Bulk modulus, shear modulus and formation energy for crystals that contain magnesium

Calculated values of bulk modulus, shear modulus and formation energy for 9 crystals that contain magnesium follow. Method: PET-OMAD-S. Program: UPET.

```
crystal            bulk modulus (GPa)  shear modulus (GPa)  formation energy (eV/atom)
MgHg2N2 (P-3m1)                   112                   42                      0.4720
Lu2Mg3Sc (P-3m1)                   47                   23                     −0.0094
Mg2HgAsP (P3m1)                    60                   22                     −0.3598
Mg4SnN4 (P-43m)                   116                   76                     −0.3770
Mg2ZnHgTe4 (Cm)                    38                   13                     −0.5295
CaMg2BiAs (P3m1)                   42                   27                     −0.7269
Mg2SiGeN4 (Pc)                    162                   92                     −1.0010
Mg4Te2SeS (Cm)                     41                   13                     −1.0442
Mg2Al3InS8 (R-3m)                  77                   30                     −1.1291
```

The mean shear modulus is 70 GPa among the 3 crystals that contain nitrogen and 21 GPa among the others. A higher bulk modulus mostly goes with a higher shear modulus in this table. Compare Mg2HgAsP and CaMg2BiAs: bulk modulus 60 GPa against 42 GPa, shear modulus 22 GPa against 27 GPa. Despite the higher bulk modulus, Mg2HgAsP has the lower shear modulus.